The table below lists 14 crystals that contain tin. For each crystal it gives the mean nearest-neighbour distance and minimum optical phonon frequency. All values were calculated with AM05 in VASP.

| crystal | mean nearest-neighbour distance (Å) | min. optical phonon at Γ (cm⁻¹) |
|---|---|---|
| SnO2 (rutile) | 2.0721 | 107.81 |
| TiGe2SnO6 (P4/mmm) | 2.0879 | -246.37 |
| Ca2TiSnO6 (P4/mmm) | 2.0976 | -164.09 |
| HfSnC2 (P-4m2) | 2.1689 | 119.48 |
| Si7Sn (Pm) | 2.3756 | -67.33 |
| Si7Sn (P-43m) | 2.3970 | 89.16 |
| SnSe2 (I-42d) | 2.5503 | 33.58 |
| RhSn (NiAs type) | 2.6569 | 146.81 |
| La3SnO (Pm-3m) | 2.7028 | 98.10 |
| TiSn (NiAs type) | 2.7818 | 115.39 |
| ThNiSn (half-Heusler) | 2.8120 | 149.28 |
| ThPdSn (half-Heusler) | 2.9052 | 133.39 |
| ThPtSn (half-Heusler) | 2.9148 | 113.52 |
| Mg2Sn (antifluorite) | 2.9315 | 190.41 |

There is a tendency in the table. Crystals with a larger mean nearest-neighbour distance generally show a higher minimum optical phonon frequency. It holds for most crystals, but not necessarily for all. The trend has exceptions, and Si7Sn (Pm) and SnO2 are one example. Si7Sn (Pm) has a larger mean nearest-neighbour distance than SnO2 (2.3756 Å versus 2.0721 Å). Still, the minimum optical phonon frequency of Si7Sn (Pm) is lower (-67.33 cm⁻¹ versus 107.81 cm⁻¹). Some crystals contain titanium. There are 3 of them. On average, their minimum optical phonon frequency is -98.36 cm⁻¹. For the others, the average is 101.29 cm⁻¹. Look at SnO2 and Ca2TiSnO6. They nearly share the same mean nearest-neighbour distance: 2.0721 Å against 2.0976 Å. But the minimum optical phonon frequency of SnO2 is 107.81 cm⁻¹, while that of Ca2TiSnO6 is -164.09 cm⁻¹. Here is a simple rule for reading this table. Each negative frequency is really an imaginary one. Imaginary frequencies tell us that the structure is unstable in this form.